Worked example: shear modulus, Fermi velocity and elastic constant C12 of crystals of the Cu3Au type

The table below lists the shear modulus, Fermi velocity and elastic constant C12 of 9 crystals of the Cu3Au type, all calculated with PBEsol in GPAW.

```
crystal  shear modulus (GPa)  mean Fermi velocity (×10⁵ m/s)  C12 (GPa)
GaAu3                  15.59                           9.257        152
MgIn3                   9.70                          12.738         43
ZrZn3                  51.30                           4.219         89
Cd3Au                  11.08                          12.376         74
Mg3Sn                  25.91                           9.646         28
MgGa3                  15.06                          12.318         49
InCd3                   5.51                          14.709         41
GaIr3                  97.46                           3.033        274
VZn3                   75.76                           3.731        103
```

Crystals with a higher shear modulus mostly have a lower Fermi velocity. Not every pair follows this. Although Mg3Sn has a higher shear modulus than GaAu3 (25.91 GPa against 15.59 GPa), its Fermi velocity is higher (9.646 ×10⁵ m/s against 9.257 ×10⁵ m/s). Of the crystals in the table, GaIr3 has the highest shear modulus, 97.46 GPa, and InCd3 the lowest, 5.51 GPa.